We calculate the change in volume per atom and substitution energy of 21 iron-doped crystals with PBE+D3(BJ), using VASP 6.6.1, and collect the values in the table below.

| crystal | crystal structure | defect | change in volume (%) | substitution energy (eV) |
|---|---|---|---|---|
| WMo2S6 | Cm | Fe-doped, cell of 27 atoms | −0.67 | 3.058 |
| TiMoSeS3 | P3m1 | Fe-doped, cell of 24 atoms | −2.77 | 2.270 |
| WMo3S8 | Imm2 | Fe-doped, cell of 24 atoms | −0.59 | 2.843 |
| Mo2SeS3 | R3m | Fe-doped, cell of 24 atoms | −0.65 | 2.828 |
| GaInTe2 | P-6m2 | Fe-doped, cell of 32 atoms | −1.25 | 1.545 |
| Mo4Te3Se2S3 | P3m1 | Fe-doped, cell of 36 atoms | −0.54 | 1.690 |
| ZrNbMo2S8 | P3m1 | Fe-doped, cell of 36 atoms | −0.61 | 2.784 |
| WMoS4 | P-6m2 | Fe-doped, +2% biaxial strain in the (0001) plane, cell of 24 atoms | −0.53 | 2.844 |
| VW2MoS8 | Pmm2 | Fe-doped, cell of 24 atoms | −1.29 | 2.554 |
| Mo2Se3S | P3m1 | Fe-doped, cell of 24 atoms | −0.44 | 2.260 |
| WMoSe2S2 | P-3m1 | Fe-doped, cell of 36 atoms | −0.78 | 2.388 |
| NbW2MoS8 | P-6m2 | Fe-doped, cell of 36 atoms | −0.95 | 2.729 |
| WMo3Se8 | Pmm2 | Fe-doped, cell of 24 atoms | −0.26 | 2.306 |
| TaMoSe2S2 | P-6m2 | Fe-doped, cell of 24 atoms | −1.37 | 1.962 |
| W4Se7S | P3m1 | Fe-doped, cell of 36 atoms | −0.56 | 2.090 |
| MoSe2 | P6_3/mmc | Fe-doped, cell of 24 atoms | −0.35 | 2.260 |
| ReWMo2S8 | Pmm2 | Fe-doped, cell of 24 atoms | −1.02 | 2.740 |
| Al2SeS | P-6m2 | Fe-doped, cell of 32 atoms | −0.75 | 2.140 |
| W3MoS8 | Pmm2 | Fe-doped, cell of 24 atoms | −0.54 | 2.694 |
| NbMoSe2S2 | P-6m2 | Fe-doped, cell of 24 atoms | −1.20 | 1.905 |
| WMoSe4 | P-6m2 | Fe-doped, cell of 24 atoms | −0.30 | 2.272 |

The substitution energy ranges from 1.545 eV for Fe-doped GaInTe2 to 3.058 eV for Fe-doped WMo2S6. Across the table, the substitution energy gives no clear indication of the change in volume per atom. A close match in substitution energy, 2.270 eV for Fe-doped TiMoSeS3 and 2.260 eV for Fe-doped Mo2Se3S, comes here with a clear gap in change in volume per atom, −2.77 % against −0.44 %. Averaged over the 18 crystals that contain molybdenum, the substitution energy is 2.466 eV, compared with 1.925 eV for the rest.